**Films that contain carbon compared by mean nearest-neighbour distance, surface energy, ionisation energy and electron affinity**

The table lists the mean nearest-neighbour distance, surface energy, ionisation energy and electron affinity of 7 films that contain carbon, calculated with PBEsol in VASP.

| crystal | crystal structure | film | mean nearest-neighbour distance (Å) | surface energy (J/m²) | ionisation energy (eV) | electron affinity (eV) |
|---|---|---|---|---|---|---|
| Al2CO(11-20) | R3m | 9.7 Å | 1.876 | 1.44 | 4.920 | 4.847 |
| BPC2(110) | P222_1 | 5.7 Å | 1.595 | 2.04 | 4.790 | 4.588 |
| NbSiC2(11-20) | R3m | 6.4 Å | 1.887 | 1.94 | 4.157 | 4.113 |
| Si3PbC4(11-20) | P3m1 | 6.5 Å | 1.819 | 1.30 | 4.465 | 4.055 |
| Si4SnC(100) | Imm2 | 3.6 Å | 2.094 | 0.85 | 5.079 | 4.029 |
| Y2MgC2(11-20) | P-6m2 | 7.5 Å | 2.241 | 1.28 | 2.888 | 2.811 |
| Li2CN2(100) | I4/mmm | 5.5 Å | 1.538 | 0.39 | 4.878 | 1.444 |

Al2CO(11-20) has the largest electron affinity in the table (4.847 eV), and Li2CN2(100) has the smallest electron affinity (1.444 eV). For most crystals, the higher the surface energy, the larger the electron affinity. Compare BPC2(110) and Al2CO(11-20). With 2.04 J/m², the surface energy of BPC2(110) is higher than the 1.44 J/m² of Al2CO(11-20), yet its electron affinity, 4.588 eV, is smaller than 4.847 eV.